# Table of mean nearest-neighbour distance and formation energy for crystals that contain indium

The table below lists the mean nearest-neighbour distance and formation energy of 8 crystals that contain indium. All values were calculated with PET-MAD-S 1.6 in UPET.

```
crystal,structure,mean nearest-neighbour distance (Å),formation energy (eV/atom)
Ga3InAs4,P3m1,2.486,-0.395
BeInN,Cmce,1.886,-0.471
Al3InN4,Pm-3m,2.119,-0.865
Y3InN4,Pm-3m,2.424,-1.487
AlGa2InAs4,R3m,2.474,-0.449
In2BiSb,R3m,2.857,-0.163
AlGa2InP4,Amm2,2.385,-0.520
InAg,P3m1,2.895,0.051
```

The formation energy and the mean nearest-neighbour distance tend to go together here. Where the formation energy is higher, the mean nearest-neighbour distance is mostly larger as well. One exception is BeInN. Its formation energy is higher than that of Y3InN4 (−0.471 eV/atom against −1.487 eV/atom), yet its mean nearest-neighbour distance is smaller (1.886 Å against 2.424 Å). The highest formation energy in the table belongs to InAg (0.051 eV/atom). The lowest formation energy belongs to Y3InN4 (−1.487 eV/atom).